Below are the mean nearest-neighbour distance and minimum optical phonon frequency of 7 crystals of three elements. The values come from LDA calculations done in VASP, not from measurement.

\begin{tabular}{lrr}
\hline
crystal & mean nearest-neighbour distance (Å) & min. optical phonon at Γ (cm⁻¹) \\
\hline
Ni2CuSn (Heusler) & 2.5299 & 165 \\
YInN2 (P4/mmm) & 2.3660 & 117 \\
SrHfN2 (R-3m) & 2.3152 & 105 \\
InPS4 (I-4) & 2.1169 & 84 \\
ZnGeN2 (P3m1) & 1.8601 & 121 \\
VSbO5 (Amm2) & 1.8300 & -516 \\
LaAsO4 (I4\_1/amd) & 1.8199 & 74 \\
\hline
\end{tabular}

In most cases, the crystal with the higher minimum optical phonon frequency also has the larger mean nearest-neighbour distance. An example that does not fit is ZnGeN2, whose minimum optical phonon frequency (121 cm⁻¹) is higher than that of SrHfN2 (105 cm⁻¹), although its mean nearest-neighbour distance (1.8601 Å) is smaller than that of SrHfN2 (2.3152 Å). Of all entries, Ni2CuSn has the largest mean nearest-neighbour distance (2.5299 Å), while LaAsO4 has the smallest (1.8199 Å).

A negative phonon frequency in this table should be read as an imaginary frequency. Its presence means the structure, as it stands, is not a stable one.